For this exercise we took 15 films with (010) faces and calculated their electron affinity, ionisation energy and minimum direct gap with PW91, using GPAW. The results are in the table. We did not relax the structures in this step. They had already been relaxed with PBE.

```
crystal               crystal structure                     film  electron affinity (eV)  ionisation energy (eV)  minimum direct gap (eV)
Al5Ga5In5Sb6As9(010)                  –  10 Å, Sb at the surface                    4.12                     4.4                     0.45
GeSn2Te2Se(010)                  P2_1/m                    4.3 Å                    3.69                     4.6                     1.01
Al2GaSbAs2(010)                       –  12 Å, Sb at the surface                    4.03                     4.6                     0.93
AlGa2Sb2As(010)                       –   9 Å, As at the surface                    3.95                     4.7                     0.79
GaInAsP(010)                         Cm                   10.3 Å                    3.98                     5.0                     1.02
K2Au2GeSe4(010)                       –  10 Å, Se at the surface                    3.61                     5.0                     1.48
Al5Ga5In5As9P6(010)                   –   10 Å, P at the surface                    4.32                     5.2                     0.93
Al2GaAs3(010)                         –  12 Å, As at the surface                    4.12                     5.2                     1.43
Al2GaAs2P(010)                        –   12 Å, P at the surface                    4.23                     5.3                     1.47
MgZnCd2Te4(010)                      Cm                    9.2 Å                    3.76                     5.5                     1.71
ZnCd3Te2Se2(010)                     Cm                    8.9 Å                    4.07                     5.5                     1.44
Mg2TeS(010)                          Cm                   10.8 Å                    3.47                     5.7                     2.25
ZnCd2SeS2(010)                     Imm2                    8.3 Å                    4.35                     5.8                     1.49
MgBe3O4(010)                         Cm                    7.1 Å                    1.98                     5.8                     3.86
MgZnO2(010)                      Pmc2_1                   17.0 Å                    4.34                     6.4                     2.06
```

The ionisation energy and the minimum direct gap tended to move together. Crystals whose ionisation energy was higher mostly had a minimum direct gap that was larger. Not all crystals followed this. Compared with GaInAsP(010), Al5Ga5In5As9P6(010) had a higher ionisation energy, 5.2 eV against 5.0 eV, and still a smaller minimum direct gap, 0.93 eV against 1.02 eV.